Exercise: band gap and effective hole mass for a set of crystals of four elements

The values in the table were not taken from experiment but calculated with GLLB-SC in GPAW: they gave the band gap and effective hole mass of 9 crystals of four elements. We took the crystal structures as previously relaxed with r2SCAN.

```
crystal	structure	band gap (eV)	hole mass (mₑ)
Zn3HgTe2Se2	Cm	0.8	0.2
Cd4TeSe2S	Cm	1.0	0.3
HgPb3Se2S2	Cm	1.0	0.5
Hf2Pt2SeS7	Cm	1.1	0.7
MgCd3HgSe5	Cm	1.4	0.3
SrMg2AsP	P3m1	2.8	0.4
HfTiPb2O6	P4/mmm	3.2	0.6
SrTiAl2O6	R32	3.5	1.6
ZrBN2Cl	I-4m2	4.8	1.4
```

Crystals with a larger effective hole mass mostly had a larger band gap as well, though the tendency was not strict. One exception was HgPb3Se2S2. Its effective hole mass of 0.5 mₑ was larger than the 0.3 mₑ of MgCd3HgSe5, but its band gap of 1.0 eV was smaller than the 1.4 eV of MgCd3HgSe5. Another departure appeared when Hf2Pt2SeS7 was compared with SrMg2AsP. Although Hf2Pt2SeS7 had a larger effective hole mass (0.7 mₑ versus 0.4 mₑ), the band gap we obtained for it, 1.1 eV, was smaller than that of SrMg2AsP, which was 2.8 eV.